Calculated product of resistivity and mean free path and c-axis Drude plasma energy for crystals of space group P4/mmm

This table covers 8 crystals of space group P4/mmm. It shows product of resistivity and mean free path and c-axis Drude plasma energy. Each value is a PBEsol result from ABINIT.

\begin{tabular}{lrr}
\hline
crystal & resistivity × mean free path (×10⁻¹⁶ Ω m²) & c-axis Drude plasma energy (eV) \\
\hline
ZrHfC2 & 30.1 & 3.231 \\
RhIr & 3.7 & 9.764 \\
AuPt & 7.3 & 6.511 \\
AgPt & 8.2 & 5.163 \\
AlRu2Si & 9.2 & 6.253 \\
PdPt & 4.1 & 7.502 \\
TiAl & 8.6 & 4.606 \\
TaNbC2 & 7.2 & 7.845 \\
\hline
\end{tabular}

Product of resistivity and mean free path and c-axis Drude plasma energy tend to move in opposite directions. Where the product of resistivity and mean free path is larger, the c-axis Drude plasma energy is mostly lower. Take AlRu2Si and AgPt. AlRu2Si has the larger product of resistivity and mean free path, 9.2 ×10⁻¹⁶ Ω m² against 8.2 ×10⁻¹⁶ Ω m². But its c-axis Drude plasma energy is higher, 6.253 eV against 5.163 eV. Compare the two ends. RhIr shows the highest c-axis Drude plasma energy, 9.764 eV. ZrHfC2 shows the lowest c-axis Drude plasma energy, 3.231 eV.